For 9 films that contain gallium, I calculated the minimum direct gap and ionisation energy with LDA in GPAW 26.7.0, and the results are in the table below. The crystal structures were relaxed with PBEsol before these calculations.

| crystal | crystal structure | film | minimum direct gap (eV) | ionisation energy (eV) |
|---|---|---|---|---|
| Ga2O3(0001) | R-3c | 9.0 Å | 2.95 | 7.274 |
| GaInSbP(11-20) | R3m | 6.4 Å | 0.51 | 5.099 |
| GaHO2(010) | Pnma | 7.4 Å | 2.47 | 6.987 |
| GaIn2P3(100) | I-4m2 | 8.1 Å | 1.20 | 5.367 |
| Al2GaP2N(100) | Imm2 | 3.6 Å | 1.19 | 5.571 |
| CaLiGaAs2(11-20) | P3m1 | 8.3 Å | 0.55 | 4.301 |
| GaTlAsP(11-20) | P3m1 | 4.1 Å | 1.67 | 5.492 |
| GaInAsN(11-20) | P3m1 | 5.6 Å | 0.71 | 5.328 |
| AlGaAsN(11-20) | P3m1 | 7.1 Å | 0.48 | 5.178 |

Looking at ionisation energy, Ga2O3(0001) comes out highest at 7.274 eV and CaLiGaAs2(11-20) lowest at 4.301 eV. Crystals with a larger minimum direct gap mostly have a higher ionisation energy as well, though not in every case. CaLiGaAs2(11-20) and AlGaAsN(11-20) go the other way. The minimum direct gap is 0.55 eV for CaLiGaAs2(11-20) and 0.48 eV for AlGaAsN(11-20), so larger for CaLiGaAs2(11-20), but the ionisation energy of CaLiGaAs2(11-20) is lower, 4.301 eV against 5.178 eV. The 4 crystals that contain arsenic have a mean ionisation energy of 5.075 eV, and the others one of 6.060 eV.